### Shear modulus and longitudinal speed of sound of selected crystals that contain barium

For 10 crystals that contain barium, the shear modulus and longitudinal speed of sound given below were computed with UPET at the PET-OMAD-S level.

```
crystal            structure  shear modulus (GPa)  longitudinal speed of sound (km/s)
BaAl2C2                P-3m1                76.47                                 6.6
BaSnO3      cubic perovskite                94.56                                 6.1
BaMg2Si2              I4/mmm                40.80                                 5.4
BaFe2P2               I4/mmm                53.99                                 5.0
BaLiP               P6_3/mmc                27.99                                 4.4
BaCuSF                P4/nmm                30.93                                 4.3
BaSrMg4Sb4              C2/m                24.18                                 4.0
Ba2RuH6                Fm-3m                20.00                                 3.7
BaAgAs                 P-6m2                26.64                                 3.6
BaAgTeF               P4/nmm                15.64                                 3.1
```

The longitudinal speed of sound generally follows the shear modulus, being higher in crystals whose shear modulus is higher. A counterexample is given by BaSnO3 and BaAl2C2. With a shear modulus of 94.56 GPa, BaSnO3 exceeds BaAl2C2 (76.47 GPa) in this respect, but its longitudinal speed of sound, 6.1 km/s, is lower than the 6.6 km/s found for BaAl2C2. The highest longitudinal speed of sound in the table, 6.6 km/s, belongs to BaAl2C2, and the lowest, 3.1 km/s, to BaAgTeF.